Comparison of crystals that contain strontium by calculated electronic permittivity and transverse speed of sound

Calculations with PBEsol in VASP 6.6.1 were carried out for 11 crystals that contain strontium. The resulting electronic permittivity and transverse speed of sound are summarized in the table.

| crystal | structure | electronic relative permittivity | transverse speed of sound (km/s) |
|---|---|---|---|
| BaSr2Ti3O9 | P-3m1 | 6.50 | 4.6 |
| SrZrO3 | Pnma | 4.67 | 4.0 |
| Sr2ScNbO6 | Amm2 | 4.89 | 3.7 |
| Sr4TiSnO8 | C2/m | 4.39 | 3.5 |
| Sr2TiPbO6 | Fm-3m | 5.58 | 3.4 |
| Sr6SnO8 | Fm-3m | 3.65 | 3.3 |
| BaSr3S4 | Pm-3m | 4.91 | 2.8 |
| BaSr2O3 | Cmcm | 4.28 | 2.7 |
| Sr2BN2Cl | R-3m | 3.49 | 2.3 |
| SrPbF4 | P4/mmm | 2.83 | 2.1 |
| SrPbF4 | R-3m | 2.84 | 2.1 |

A broad positive relation between transverse speed of sound and electronic permittivity is seen: the crystals with a higher transverse speed of sound mostly show a higher electronic permittivity. One deviation is seen for SrZrO3 compared with Sr2TiPbO6: the transverse speed of sound is higher for SrZrO3 (4.0 km/s) than for Sr2TiPbO6 (3.4 km/s), whereas the electronic permittivity of SrZrO3 (4.67) is lower than that of Sr2TiPbO6 (5.58). The 7 crystals that contain oxygen have a mean transverse speed of sound of 3.6 km/s, compared with 2.3 km/s for the remaining crystals.